On the band gaps of crystals of space group C2/c

For 7 crystals of space group C2/c, the table gives the band gaps as calculated with B3LYP in VASP. Relaxation of the crystal structures had been done with r2SCAN+D3(BJ) before the present calculations. The mean atomic mass is not a result of the calculations but follows directly from the formula.

```
crystal  band gap (eV)  mean atomic mass (u)
CF4               12.0                  17.6
CBr4               4.3                  66.3
GeF4               8.2                  29.7
CCl4               6.2                  30.8
SnF4               5.1                  38.9
CI4                2.3                 103.9
SiF4              10.5                  20.8
```

Ranking the crystals by band gap gives the ranking by mean atomic mass turned upside down, with no exception.